The values of mean nearest-neighbour distance and surface energy shown here for 13 films with (010) faces were obtained from calculations with PET-MAD-S 1.6, run in UPET.

```
crystal          crystal structure    film  mean nearest-neighbour distance (Å)  surface energy (J/m²)
ZrSiC2(010)                 Pmc2_1   6.2 Å                               1.9515                    2.0
Sc3AlN4(010)                P2_1/m   6.2 Å                               1.9818                    2.7
Al4As3F3(010)                   Cm   4.0 Å                               2.0116                    0.5
Si4Ge3C(010)                    Cm   3.7 Å                               2.0898                    0.9
HfNb2MoC4(010)                C2/m   6.3 Å                               2.0946                    3.2
Nb2CS(010)                    Imm2   6.4 Å                               2.1908                    2.0
FeAsCl(010)                 Pmn2_1  17.2 Å                               2.2639                    1.8
RhSi(010)                   P2_1/c   6.9 Å                               2.3585                    1.9
Zn5Te4Se(010)                   Cm   8.5 Å                               2.5290                    0.4
TiGa6W(010)                   C2/m   9.5 Å                               2.6056                    1.5
Na2Bi2TeS3(010)                 Cm   4.2 Å                               2.6179                    0.3
YTlBr4(010)                   Cmmm  10.5 Å                               2.8827                    0.0
SrPb(010)                     Cmcm  12.2 Å                               3.3226                    0.3
```

- Crystals with a higher surface energy tend to have a smaller mean nearest-neighbour distance, though not in every case.
- The tendency does not hold for RhSi(010) and Al4As3F3(010). Although the surface energy of RhSi(010) is higher (1.9 J/m² compared with 0.5 J/m²), its mean nearest-neighbour distance of 2.3585 Å is larger than the 2.0116 Å of Al4As3F3(010).
- Of all the entries, HfNb2MoC4(010) reaches the highest surface energy and YTlBr4(010) the lowest, with 3.2 J/m² and 0.0 J/m² respectively.
- Of the crystals in the table, 4 contain carbon. Their mean surface energy is 2.0 J/m², against 1.0 J/m² for the others.